**Films with (110) faces: computed surface energy and mean nearest-neighbour distance**

The table summarizes the surface energy and mean nearest-neighbour distance computed for 11 films with (110) faces, using the LDA method as implemented in Quantum ESPRESSO 7.5.

\begin{tabular}{lrrrr}
\hline
crystal & crystal structure & film & surface energy (J/m²) & mean nearest-neighbour distance (Å) \\
\hline
AlSb(110) & zinc blende & 6.5 Å & 0.7 & 2.6393 \\
TiO2(110) & P4\_2/mnm & 12.9 Å & 0.8 & 1.8535 \\
CaF2(110) & fluorite & 9.4 Å & 0.8 & 2.2555 \\
LaAlGe(110) & I4\_1md & 4.5 Å & 1.2 & 2.6477 \\
Sc2InN3(110) & I4/mmm & 4.5 Å & 1.2 & 2.1365 \\
ScAlN2(110) & P4/mmm & 8.5 Å & 1.3 & 2.0491 \\
Al2Ru(110) & antifluorite & 10.2 Å & 1.7 & 2.4545 \\
Cu(110) & fcc & 8.7 Å & 2.1 & 2.4312 \\
CuPt(110) & P4mm & 5.8 Å & 2.4 & 2.5160 \\
AlCo(110) & CsCl type & 9.9 Å & 2.5 & 2.3890 \\
AlRu(110) & CsCl type & 6.3 Å & 2.6 & 2.5388 \\
\hline
\end{tabular}

A clear connection between surface energy and mean nearest-neighbour distance cannot be established from these data. The highest surface energy is found for AlRu(110) (2.6 J/m²), the lowest for AlSb(110) (0.7 J/m²).